Crystals that contain selenium: calculated band gap and transverse speed of sound

The following table gathers calculated values of the band gap and transverse speed of sound for 7 crystals that contain selenium. All of them come from HSEsol calculations carried out in the unnamed plane-wave code.

\begin{tabular}{lrrr}
\hline
crystal & structure & band gap (eV) & transverse speed of sound (km/s) \\
\hline
Pd3Se2 & R32 & 0.0 & 2.08 \\
Ga2Cu2Se3S & C2 & 1.6 & 2.53 \\
Ga2Cu2SeS3 & C2 & 2.0 & 2.80 \\
CdPb3Se4 & Pm-3m & 0.0 & 1.94 \\
LiAl2AgSe4 & I-4 & 3.1 & 2.14 \\
Cd3PbSe4 & Pm-3m & 0.0 & 2.03 \\
GaCuSeS & Cc & 1.8 & 2.65 \\
\hline
\end{tabular}

- On the whole, the band gap is larger in crystals whose transverse speed of sound is higher, although not in every case.
- The tendency breaks down for GaCuSeS and LiAl2AgSe4: GaCuSeS has the higher transverse speed of sound of the two (2.65 km/s against 2.14 km/s), yet its band gap (1.8 eV) is smaller than that of LiAl2AgSe4 (3.1 eV).
- The transverse speed of sound is highest for Ga2Cu2SeS3 (2.80 km/s) and lowest for CdPb3Se4 (1.94 km/s).

Not every crystal considered here need be one that can be made. Some exist only on paper, and calculations of this kind cannot settle the question.